I calculated the maximum atomic spin moments for 8 crystals of space group P4/mmm with PBE, using VASP, and put the results in the table below. For the geometries, I used structures that had already been relaxed with PBEsol, a different method. The mean atomic mass is taken from the formula, not from any of the calculations. Bear in mind that some of these crystals exist only on paper, and calculations like these don't show which ones can be made.

```
crystal     max. spin moment of an atom (μB)  mean atomic mass (u)
Ni2Cu2N                                 0.27                  51.7
Mn2FePd                                 3.16                  68.0
MnGe3TeSe3                              4.29                  79.7
Fe5CoNiPt                               2.63                  74.0
BaRu3Pb2O9                              1.15                  66.6
TiNbO4                                  0.39                  34.1
FeCu3                                   2.69                  61.6
MnZnTe2                                 3.93                  93.9
```

As a rule, a higher mean atomic mass goes along with a larger maximum atomic spin moment in this table, though it doesn't hold for every pair. Ni2Cu2N doesn't fit that tendency. Its mean atomic mass is higher than that of TiNbO4 (51.7 u against 34.1 u), yet its maximum atomic spin moment is smaller (0.27 μB against 0.39 μB). At the top end for maximum atomic spin moment is MnGe3TeSe3 with 4.29 μB. At the bottom is Ni2Cu2N with 0.27 μB.